Computed mean nearest-neighbour distance, minimum optical phonon frequency, band gap and maximum zone-centre phonon frequency without LO shift for crystals of space group Fm-3m

The table below lists the mean nearest-neighbour distance, minimum optical phonon frequency, band gap and maximum zone-centre phonon frequency without LO shift of 6 crystals of space group Fm-3m, all calculated with r2SCAN in GPAW.

| crystal | mean nearest-neighbour distance (Å) | min. optical phonon at Γ (cm⁻¹) | band gap (eV) | max. phonon at Γ, no LO shift (cm⁻¹) |
|---|---|---|---|---|
| Mg2FeH6 | 1.704 | 184 | 2.466 | 1993.0 |
| Li3Ag | 2.798 | 174 | 0.000 | 359.1 |
| Li3Hg | 2.832 | 164 | 0.000 | 356.6 |
| Na3P | 2.999 | 117 | 1.279 | 207.8 |
| Na3Bi | 3.295 | 79 | 0.277 | 161.5 |
| Cs2TeI6 | 3.235 | 12 | 1.586 | 157.2 |

In this table, the band gap and the minimum optical phonon frequency show no clear relation to each other.